For 12 crystals that contain lanthanum, the formation energies were calculated with PBEsol using SIESTA. The results are collected in the following table. The mean atomic mass is derived from the formula alone and does not come from the calculations.

```
crystal    structure  formation energy (eV/atom)  mean atomic mass (u)
La2TiCoO6      Fm-3m                     −2.9929                    48
LaRu2Ge2      I4/mmm                     −0.6466                    97
La2LuAlO6     P4/mmm                     −3.3331                    58
LaVSO2        P4/mmm                     −2.4331                    51
Ca3La3Pb2       R-3m                     −0.3899                   119
LaS        rock salt                     −2.3223                    85
La4Ni3O10     I4/mmm                     −2.5569                    52
LaCoSb3         C2/m                     −0.3520                   113
NaLaZr2O6      Fm-3m                     −3.2965                    44
La2CdNiO6        R-3                     −2.3259                    54
La2BrNF2       P-6m2                     −3.0169                    68
Li2La2Si3       Cmcm                     −0.6511                    54
```

LaCoSb3 shows the highest formation energy, −0.3520 eV/atom, whereas La2LuAlO6 shows the lowest, −3.3331 eV/atom. In most cases, a crystal with a higher mean atomic mass also has a higher formation energy. La2LuAlO6 and LaVSO2 run against this tendency. La2LuAlO6 has the higher mean atomic mass of the two (58 u against 51 u), yet its formation energy is lower (−3.3331 eV/atom against −2.4331 eV/atom). Taking the 6 crystals that contain oxygen as a group gives a mean formation energy of −2.8231 eV/atom, compared with −1.2298 eV/atom for the rest of the table.